Minimum optical phonon frequency, minimum direct gap and elastic constant C33 for a set of crystals of space group I-4 that contain selenium

Below are the minimum optical phonon frequency, minimum direct gap and elastic constant C33 for 18 crystals of space group I-4 that contain selenium, calculated with PBEsol as implemented in VASP.

| crystal | min. optical phonon at Γ (cm⁻¹) | minimum direct gap (eV) | C33 (GPa) |
|---|---|---|---|
| Cd4HgSe5 | 34.5 | 0.16 | 63.4 |
| AlGaAg2Se4 | 26.1 | 0.65 | 71.9 |
| LiIn2AgSe4 | 38.2 | 0.76 | 53.4 |
| In2CdSe4 | 57.0 | 0.85 | 43.1 |
| ZnIn2Se4 | 65.8 | 0.92 | 50.2 |
| Ga2HgSe4 | 49.6 | 0.92 | 54.6 |
| HfSnSe4 | 39.9 | 1.12 | 28.7 |
| GeSnSe4 | 40.1 | 1.14 | 32.7 |
| Ga2CdSe4 | 63.6 | 1.36 | 53.9 |
| GaCuSiSe4 | 71.5 | 1.43 | 66.9 |
| AlPSe4 | 55.2 | 1.51 | 35.2 |
| AlGaCdSe4 | 63.1 | 1.78 | 52.0 |
| Al2CdSe4 | 64.8 | 2.03 | 52.3 |
| LiGeBSe4 | 68.8 | 2.13 | 49.4 |
| ZnAl2Se4 | 79.7 | 2.19 | 65.1 |
| Li2AlGaSe4 | 69.3 | 2.50 | 52.2 |
| LiSiBSe4 | 73.2 | 2.56 | 52.4 |
| BeSeO4 | 167.2 | 4.45 | 67.3 |

In this table the minimum optical phonon frequency and the elastic constant C33 show no clear relation to each other. AlGaAg2Se4 has the highest elastic constant C33 in the table at 71.9 GPa, while HfSnSe4 has the lowest at 28.7 GPa. In the sequence Al2CdSe4 52.3 GPa, Ga2CdSe4 53.9 GPa, In2CdSe4 43.1 GPa, the elastic constant C33 changes direction along the way rather than moving one way throughout.